# Effective electron mass and band gap of crystals of four elements, calculated values

Using optB86b-vdW in VASP, we calculated the effective electron mass and band gap of 11 crystals of four elements, which the table below summarizes. The crystal structures had been relaxed with r2SCAN before these calculations.

<table>
<tr><th>crystal</th><th>electron mass (mₑ)</th><th>band gap (eV)</th></tr>
<tr><td>Ga2SiGeO7 (Cm)</td><td>0.3</td><td>2.922</td></tr>
<tr><td>HfSi2GeO8 (Pmmm)</td><td>0.5</td><td>1.787</td></tr>
<tr><td>Sc3Al2InN6 (Cm)</td><td>0.5</td><td>1.263</td></tr>
<tr><td>SrCaTi2O6 (P4/mmm)</td><td>0.6</td><td>1.843</td></tr>
<tr><td>CaTi2PbO6 (P4/mmm)</td><td>0.6</td><td>1.894</td></tr>
<tr><td>CsRbPb2Br6 (Pmn2_1)</td><td>0.7</td><td>2.796</td></tr>
<tr><td>TaNb2SbO10 (Pm)</td><td>0.7</td><td>1.381</td></tr>
<tr><td>SrCaHf2O6 (I-42m)</td><td>0.8</td><td>4.259</td></tr>
<tr><td>BaCaHf2O6 (I-42m)</td><td>0.8</td><td>4.156</td></tr>
<tr><td>YScAl2O6 (Imm2)</td><td>1.4</td><td>3.816</td></tr>
<tr><td>Sc2SiGeO7 (Cm)</td><td>2.2</td><td>4.457</td></tr>
</table>

The effective electron mass is largest for Sc2SiGeO7 (2.2 mₑ) and smallest for Ga2SiGeO7 (0.3 mₑ). A larger band gap is, in most cases, accompanied by a larger effective electron mass. Ga2SiGeO7 departs from this trend. Its band gap is larger than that of TaNb2SbO10 (2.922 eV against 1.381 eV), yet its effective electron mass is smaller (0.3 mₑ against 0.7 mₑ). Averaged over the 3 crystals that contain scandium, the effective electron mass is 1.4 mₑ, against 0.6 mₑ for the other crystals.